Set out below are the maximum shift of a host atom, defect formation energy, outward shift of the neighbours and maximum gap near the Fermi level of 10 point defects in crystals that contain aluminium. Every value was calculated with the unnamed code, using PBEsol.

```json
[
  {"crystal": "ScAlGa2O6", "crystal structure": "R3", "defect": "Al vacancy, cell of 39 atoms", "max. shift of a host atom (Å)": 0.351, "defect formation energy (eV)": 12.09, "mean outward shift of neighbours (Å)": 0.226, "max. gap near the Fermi level (eV)": 3.6},
  {"crystal": "AlN", "crystal structure": "wurtzite", "defect": "Al vacancy, cell of 47 atoms", "max. shift of a host atom (Å)": 0.201, "defect formation energy (eV)": 9.62, "mean outward shift of neighbours (Å)": 0.190, "max. gap near the Fermi level (eV)": 3.2},
  {"crystal": "Al2GaInO6", "crystal structure": "R3", "defect": "In-on-Al antisite (site 1 of 2), cell of 40 atoms", "max. shift of a host atom (Å)": 0.193, "defect formation energy (eV)": 4.71, "mean outward shift of neighbours (Å)": 0.163, "max. gap near the Fermi level (eV)": 3.0},
  {"crystal": "TaAlO4", "crystal structure": "Pbcn", "defect": "Ta-on-Al antisite, cell of 48 atoms", "max. shift of a host atom (Å)": 0.244, "defect formation energy (eV)": 3.33, "mean outward shift of neighbours (Å)": 0.114, "max. gap near the Fermi level (eV)": 2.8},
  {"crystal": "Cs2AlAgCl6", "crystal structure": "Fm-3m", "defect": "Ag vacancy, cell of 39 atoms", "max. shift of a host atom (Å)": 0.102, "defect formation energy (eV)": 0.80, "mean outward shift of neighbours (Å)": 0.102, "max. gap near the Fermi level (eV)": 2.6},
  {"crystal": "Al2Ga2SnO8", "crystal structure": "C2/m", "defect": "O vacancy (site 3 of 4), cell of 38 atoms", "max. shift of a host atom (Å)": 0.190, "defect formation energy (eV)": 5.76, "mean outward shift of neighbours (Å)": -0.189, "max. gap near the Fermi level (eV)": 1.8},
  {"crystal": "Sc3AlIn2N6", "crystal structure": "P31m", "defect": "Al-on-In antisite, cell of 36 atoms", "max. shift of a host atom (Å)": 0.224, "defect formation energy (eV)": -2.41, "mean outward shift of neighbours (Å)": -0.207, "max. gap near the Fermi level (eV)": 1.7},
  {"crystal": "Al3InP4", "crystal structure": "I-42m", "defect": "In-on-Al antisite (site 1 of 2), cell of 32 atoms", "max. shift of a host atom (Å)": 0.135, "defect formation energy (eV)": 0.81, "mean outward shift of neighbours (Å)": 0.133, "max. gap near the Fermi level (eV)": 1.5},
  {"crystal": "AlInP2", "crystal structure": "Pmc2_1", "defect": "Al-on-In antisite, cell of 32 atoms", "max. shift of a host atom (Å)": 0.141, "defect formation energy (eV)": -0.68, "mean outward shift of neighbours (Å)": -0.138, "max. gap near the Fermi level (eV)": 1.5},
  {"crystal": "Ga3AlAs4", "crystal structure": "Cm", "defect": "As-on-Ga antisite (site 2 of 3), +1% biaxial strain in the (001) plane, cell of 32 atoms", "max. shift of a host atom (Å)": 0.180, "defect formation energy (eV)": 1.94, "mean outward shift of neighbours (Å)": 0.132, "max. gap near the Fermi level (eV)": 0.4}
]
```

The outward shift of the neighbours is largest for the Al vacancy in ScAlGa2O6, with 0.226 Å, and smallest for the Al-on-In antisite in Sc3AlIn2N6, with −0.207 Å. The outward shift of the neighbours and the defect formation energy broadly rise together: where the one is larger, the other is usually higher as well. Compare the In-on-Al antisite in Al3InP4 with the O vacancy in Al2Ga2SnO8: the outward shift of the neighbours is larger for the In-on-Al antisite in Al3InP4 (0.133 Å, against −0.189 Å), whereas the defect formation energy is lower (0.81 eV, against 5.76 eV). The defect energies apply to neutral defects, atoms being exchanged with the pure elements.